### A table of degree of spin polarisation near the Fermi level, net spin moment per atom and density of states near the Fermi level for crystals that contain nickel

For 11 crystals that contain nickel, the degree of spin polarisation near the Fermi level, net spin moment per atom and density of states near the Fermi level were calculated with PBEsol. The calculations were done in Quantum ESPRESSO. The table shows the results. These calculations start from structures that had already been relaxed with PBE.

```
crystal      structure  degree of spin polarisation (%)  net moment per atom (μB)  DOS within 0.2 eV of the Fermi level (states/eV per atom)
Ni5Pt             Pmmm                            76.10                      0.62                                                       1.66
Ni3Pt            P-6m2                            81.56                      0.62                                                       2.05
FeNiPtRe          Pmmm                             7.52                      0.59                                                       1.28
NiPd              P3m1                            74.10                      0.53                                                       1.71
Ni3Ag            Fm-3m                            76.88                      0.40                                                       1.63
Ni4HCl            P2/m                            57.19                      0.32                                                       1.24
Ni5Au3          I4/mmm                            76.64                      0.32                                                       1.58
VNiSi     half-Heusler                            84.97                      0.31                                                       1.34
TaNiO4            Cmmm                            10.92                      0.19                                                       0.39
NiCu              P3m1                            51.93                      0.17                                                       1.04
NiAg2O2           R-3m                            46.88                      0.11                                                       0.55
```

In most cases, a higher density of states near the Fermi level goes with a larger net spin moment per atom. Comparing Ni3Ag and FeNiPtRe shows an exception. The density of states near the Fermi level is higher for Ni3Ag (1.63 states/eV per atom) than for FeNiPtRe (1.28 states/eV per atom). The net spin moment per atom, however, is smaller for Ni3Ag (0.40 μB) than for FeNiPtRe (0.59 μB).